# Calculated density of states near the Fermi level and change in volume per atom of point defects in crystals that contain platinum

I calculated the density of states near the Fermi level and change in volume per atom of 12 point defects in crystals that contain platinum with r2SCAN+rVV10, running the unnamed code, and set out the values in the table below.

| crystal | crystal structure | defect | DOS within 0.4 eV of the Fermi level (states/eV per atom) | change in volume (%) |
|---|---|---|---|---|
| Ni3Pt | Cu3Au type | Mn-doped, cell of 32 atoms | 1.072 | 0.74 |
| Nb3Pt | Pm-3n | Ni-doped, cell of 32 atoms | 1.042 | -0.65 |
| PtMo3 | Pm-3n | Co-doped, cell of 32 atoms | 0.951 | -0.68 |
| La8Pt5Ir | I-4 | 6.25% Hf | 0.784 | -1.03 |
| FePt3 | P4/mmm | Ni-doped, cell of 32 atoms | 0.757 | -0.31 |
| AgAu2Pt3 | C2 | 16.7% Li | 0.559 | -1.21 |
| PtTe2 | CdI2 type | Fe-doped, cell of 27 atoms | 0.333 | -1.77 |
| NiPt3SiGe3 | Pm | 8.33% Pd | 0.294 | -0.01 |
| PtSe2 | CdI2 type | Li-doped, cell of 27 atoms | 0.287 | -4.26 |
| Pt2Si3 | P6_3/mmc | Ni-doped, cell of 40 atoms | 0.259 | -1.18 |
| Al6Ni2CuPt | P3m1 | Cd-doped, cell of 30 atoms | 0.239 | 1.59 |
| Ga3Pt2 | P-3m1 | Au-doped, cell of 30 atoms | 0.213 | 0.92 |

- The change in volume per atom ranges from -4.26 % for Li-doped PtSe2 to 1.59 % for Cd-doped Al6Ni2CuPt.
- Between change in volume per atom and density of states near the Fermi level the table shows no evident connection.
- The 3 crystals that contain nickel have a mean change in volume per atom of 0.77 %, the others one of -1.13 %.